For 6 crystals that contain tantalum, the formation energies were calculated with PBEsol in VASP, and the results are collected in the table. The mean atomic mass in the table is not a result of the calculations but follows directly from the chemical formula.

| crystal | structure | mean atomic mass (u) | formation energy (eV/atom) |
|---|---|---|---|
| Ca2TaRuO6 | P4/mmm | 46 | -2.47 |
| TaNb5N6 | Amm2 | 61 | -1.38 |
| TaNb3S8 | Cmmm | 60 | -0.95 |
| Ta2Co9Mo | R-3m | 82 | -0.22 |
| Ta2NbPSe10 | Pmm2 | 91 | -0.20 |
| TaSi3Ge4 | P-4m2 | 69 | 0.38 |

As a rule, the crystals with the higher mean atomic mass are also those whose formation energy is higher. The trend does not hold everywhere. Compared with TaNb3S8, TaNb5N6 has a higher mean atomic mass (61 u against 60 u), but its formation energy is lower (-1.38 eV/atom against -0.95 eV/atom). The highest formation energy in the table belongs to TaSi3Ge4 (0.38 eV/atom), the lowest to Ca2TaRuO6 (-2.47 eV/atom).